The Fermi velocity and volume per atom shown below for 10 elemental crystals were calculated with SCAN, with every run done in VASP 6.6.1.

```
crystal  structure  mean Fermi velocity (×10⁵ m/s)  volume per atom (Å³)
Ni             bcc                           4.178                10.441
Co             fcc                           5.462                10.711
Ru             bcc                           4.133                13.564
Ti             bcc                           3.064                16.973
Ag             bcc                          14.339                17.108
Au             hcp                          13.567                17.129
Li             fcc                           8.493                20.748
Sn           Pm-3m                          13.768                28.399
Y              hcp                           2.777                33.244
Ca             bcc                           3.947                43.192
```

No clear relation between Fermi velocity and volume per atom shows up in this table.